Listed are 12 crystals of four elements with their effective hole mass and band gap, as calculated in GPAW with LDA. These calculations used structures relaxed previously with rev-vdW-DF2.

```
crystal,hole mass (mₑ),band gap (eV)
MgTi2GeO6 (R3),7.9,1.636
CdSnI2Br2 (C2/m),1.0,1.589
CdSnI3Br (Cm),0.9,1.543
Ga3In2BN6 (P-6),2.2,0.932
WMoSe3S (P3m1),0.9,0.750
MnSnP2S6 (C2),1.0,0.742
Ge4TeSeS2 (Pc),0.3,0.565
HfSn2SeS5 (P3m1),0.5,0.507
GeSnSeS (Pmc2_1),0.4,0.444
YGeSb3Te7 (P3m1),0.2,0.388
Ge7SnTe3Se5 (Pm),0.3,0.341
ZrPtSe2S2 (Pm),0.7,0.330
```

The largest effective hole mass was found for MgTi2GeO6, at 7.9 mₑ. The smallest effective hole mass was that of YGeSb3Te7, at 0.2 mₑ. A tendency showed between band gap and effective hole mass: the two mostly rose together. Ge4TeSeS2 and ZrPtSe2S2 did not fit the tendency. Ge4TeSeS2 had the larger band gap, 0.565 eV against 0.330 eV, and still the smaller effective hole mass, 0.3 mₑ against 0.7 mₑ. CdSnI3Br and MnSnP2S6 were a further exception: CdSnI3Br had the larger band gap (1.543 eV against 0.742 eV), yet its effective hole mass was smaller than that of MnSnP2S6 (0.9 mₑ against 1.0 mₑ).